**Calculated values of work function and density of states near the Fermi level for single layers**

The work function and density of states near the Fermi level of 9 single layers were computed at the rSCAN level with GPAW. The table below gives the results. All structures were taken from prior relaxations with PBE.

| crystal | work function (eV) | DOS within 0.2 eV of the Fermi level (states/eV per atom) |
|---|---|---|
| NbS2 | 6.277 | 0.883 |
| MoSnS4 | 6.220 | 0.355 |
| WSnS4 | 6.129 | 0.294 |
| ReSnS4 | 5.718 | 0.150 |
| TaWSe4 | 5.502 | 0.475 |
| GeSnTeSeS2 | 5.396 | 0.247 |
| Nb3Se4 | 5.389 | 0.603 |
| ReMoS4 | 4.709 | 0.532 |
| MoTe2 | 4.697 | 0.198 |

- Across the table, the density of states near the Fermi level ranged from 0.150 states/eV per atom for ReSnS4 to 0.883 states/eV per atom for NbS2.
- The work function and the density of states near the Fermi level showed no evident connection across these crystals.
- For GeSnTeSeS2 the work function was 5.396 eV and the density of states near the Fermi level 0.247 states/eV per atom. For Nb3Se4 the work function was close, at 5.389 eV, but the density of states near the Fermi level was 0.603 states/eV per atom.